The table below lists the density and volume per atom of 8 crystals of space group Cmmm, calculated with MACE-MPA-0 in MACE. Unlike the other columns, the mean atomic mass was not calculated. It is fixed by the formula of each crystal.

\begin{tabular}{lrrr}
\hline
crystal & mean atomic mass (u) & density (g/cm³) & volume per atom (Å³) \\
\hline
SnPb3S4 & 108.6 & 6.747 & 26.721 \\
W2MoS9 & 62.7 & 3.870 & 26.896 \\
HfPbO4 & 74.9 & 9.071 & 13.719 \\
KScBr4 & 67.3 & 2.918 & 38.289 \\
La11In9Ni4 & 116.5 & 7.088 & 27.294 \\
FeNi3 & 58.0 & 8.612 & 11.180 \\
Fe7Co5Ni2 & 57.4 & 8.150 & 11.686 \\
Ni3Pt & 92.8 & 12.521 & 12.306 \\
\hline
\end{tabular}

Ni3Pt has the highest density in the table, at 12.521 g/cm³, whereas the lowest density belongs to KScBr4, at 2.918 g/cm³. The volume per atom and the density broadly move in opposite directions. A crystal with a larger volume per atom will usually have a lower density, though not always. HfPbO4 and Fe7Co5Ni2 go against this tendency. The volume per atom is larger for HfPbO4 (13.719 Å³) than for Fe7Co5Ni2 (11.686 Å³), whereas the density of HfPbO4, 9.071 g/cm³, is higher than that of Fe7Co5Ni2, 8.150 g/cm³. The larger volume per atom of HfPbO4 would on its own lower its density, but its atoms are heavier on average than those of Fe7Co5Ni2, at 74.9 u compared with 57.4 u. As density is mean atomic mass over volume per atom, the heavier atoms decide the outcome. The 4 crystals that contain nickel have a mean density of 9.093 g/cm³, compared with 5.652 g/cm³ for the others.